### Results for crystals that contain lutetium: volume per atom and density

This table contains volume per atom and density of 8 crystals that contain lutetium, computed at the PBEsol level with GPAW. The mean atomic mass is not a calculated result. It follows directly from the chemical formula. Some of these crystals exist only on paper, and whether all of them can be made is not shown by calculations of this kind.

```
crystal    structure  volume per atom (Å³)  mean atomic mass (u)  density (g/cm³)
LuF3           P-3c1                10.904                    58             8.83
Lu2YAlO6        I4/m                11.796                    56             7.91
LaLuAl2O6      P-3m1                12.358                    46             6.23
Lu2ScInN4      I-4m2                12.509                    71             9.39
Lu2O3           C2/m                12.776                    80            10.34
RbLuO2          R-3m                18.282                    73             6.64
Lu2InPd2      P4/mbm                20.332                   136            11.07
Lu2Mg3Sc       P-3m1                24.055                    78             5.38
```

- In general, the mean atomic mass is higher where the volume per atom is larger.
- An exception is seen for LaLuAl2O6 and LuF3: LaLuAl2O6 has the larger volume per atom of the two (12.358 Å³ against 10.904 Å³), yet its mean atomic mass is lower (46 u against 58 u).
- The largest volume per atom in the table is found for Lu2Mg3Sc (24.055 Å³), the smallest for LuF3 (10.904 Å³).